Tabulated Young's modulus and volume per atom for crystals of four elements

The Young's modulus and volume per atom of 12 crystals of four elements were calculated with PET-OMat-S by means of UPET 0.3.1. The values are reported in the table below.

```
crystal      structure  Young's modulus (GPa)  volume per atom (Å³)
CsBa2PCl2        P-6m2                  28.00                38.409
GaIn3Sb3As        Pmm2                  55.17                33.108
MgZrTlAg         F-43m                  56.53                21.176
Y3BePS4          P-43m                  76.64                22.716
Al2GaIn5P8        Amm2                  91.58                24.166
TaPb2BiO6         C2/m                 105.96                15.436
AlCuAgPt          Pmmm                 112.09                14.747
TaAl6Cu2Mo2         Cm                 155.41                14.980
V2NiRuSi2          R3m                 163.06                14.613
CoNi2Cu3Rh2       Fmm2                 165.17                12.151
TiMn6Al3As3      P-6m2                 221.33                13.979
Fe3CoNi4B4        Amm2                 286.41                 8.774
```

Of all entries, the Young's modulus of Fe3CoNi4B4 is the highest, with 286.41 GPa. The Young's modulus of CsBa2PCl2 is the lowest, with 28.00 GPa. The volume per atom and the Young's modulus are broadly related in the opposite sense, a larger volume per atom usually going with a lower Young's modulus. The tendency does not hold for Al2GaIn5P8 and MgZrTlAg. Here Al2GaIn5P8 has the larger volume per atom (24.166 Å³, against 21.176 Å³ for MgZrTlAg), but its Young's modulus, 91.58 GPa, is higher than the 56.53 GPa found for MgZrTlAg. Of the crystals listed, 3 contain nickel. Their mean Young's modulus is 204.88 GPa, against 100.30 GPa for the others.